The following minimum direct gap and mean nearest-neighbour distance of 15 films with (010) faces were calculated with VASP at the PBEsol level.

| crystal | crystal structure | film | minimum direct gap (eV) | mean nearest-neighbour distance (Å) |
|---|---|---|---|---|
| PdPtSe4(010) | P2_1/c | 5.9 Å | 1.03 | 2.37 |
| MgCd2HgSe4(010) | Cm | 6.4 Å | 1.51 | 2.57 |
| Ga3SbAsP(010) | Cm | 8.1 Å | 1.01 | 2.41 |
| Ga3SbAs2(010) | Imm2 | 18.5 Å | 0.49 | 2.48 |
| ZnCdSe2(010) | Cm | 6.2 Å | 1.91 | 2.45 |
| Al3As2P(010) | Cc | 6.0 Å | 0.18 | 2.38 |
| Mg3ZnCd2Te6(010) | Cm | 20.4 Å | 1.62 | 2.71 |
| Ag2O3(010) | Fdd2 | 9.6 Å | 0.32 | 1.97 |
| MgCd2C3N6(010) | C2/m | 5.2 Å | 2.38 | 1.46 |
| Bi2Sb2Te3Se3(010) | C2/m | 4.2 Å | 1.31 | 2.69 |
| AlGa2N3(010) | Imm2 | 9.5 Å | 2.23 | 1.88 |
| Sc3In2N5(010) | Immm | 4.5 Å | 1.43 | 2.18 |
| Ag2Se(010) | Cmcm | 15.5 Å | 0.62 | 2.52 |
| AlGaS3(010) | Cc | 9.6 Å | 2.07 | 2.23 |
| BaSn2PbS4(010) | C2/m | 8.4 Å | 1.51 | 2.68 |

- In this set, mean nearest-neighbour distances and minimum direct gaps vary without any clear connection.
- Ga3SbAsP(010) and ZnCdSe2(010) nearly match in mean nearest-neighbour distance, at 2.41 Å and 2.45 Å, while their minimum direct gaps of 1.01 eV and 1.91 eV are well apart.
- The mean nearest-neighbour distance of Mg3ZnCd2Te6(010), 2.71 Å, is the largest mean nearest-neighbour distance listed, while that of MgCd2C3N6(010), 1.46 Å, is the smallest mean nearest-neighbour distance.